This table covers 15 films with (100) faces. Its columns show the work function, surface energy and mean nearest-neighbour distance. Each value is the result of a calculation with r2SCAN, done in VASP.

```
crystal,crystal structure,film,work function (eV),surface energy (J/m²),mean nearest-neighbour distance (Å)
WMo5(100),C2/m,3.8 Å,4.06,3.135,2.450
Al2Ru(100),I4/mmm,6.2 Å,4.20,2.684,2.519
TaWN2(100),Imm2,5.8 Å,4.62,2.568,2.098
Ni2Cu5(100),C2/m,8.2 Å,4.57,1.968,2.446
TiAl(100),P4/nmm,5.6 Å,3.58,1.632,2.697
NiCu2Ag(100),I-4m2,3.7 Å,4.55,1.479,2.467
CoNiPdSi6(100),Imm2,5.7 Å,4.92,1.453,2.314
TiNiSiGe(100),Pmn2_1,5.8 Å,4.50,1.287,2.423
LaGa3Cu(100),I4mm,6.4 Å,3.85,1.176,2.614
LaIrGe3(100),I4mm,6.6 Å,4.09,1.073,2.579
Cu3Sn(100),Pmmn,6.4 Å,4.65,1.008,2.606
CaPd2As2(100),I4/mmm,8.6 Å,4.14,0.877,2.579
VO2(100),P4_2/mnm,6.8 Å,5.96,0.842,1.832
SrAl4(100),I4/mmm,13.2 Å,3.65,0.841,2.794
Ba2Bi(100),I4/mmm,10.4 Å,2.08,0.380,3.558
```

At the top for work function stands VO2(100), with 5.96 eV. At the bottom stands Ba2Bi(100), with 2.08 eV. Sort the crystals by mean nearest-neighbour distance, and the work function mostly falls as you go. The tendency does not hold for Cu3Sn(100) and WMo5(100). With 2.606 Å against 2.450 Å, Cu3Sn(100) has the larger mean nearest-neighbour distance, but with 4.65 eV against 4.06 eV, its work function is larger.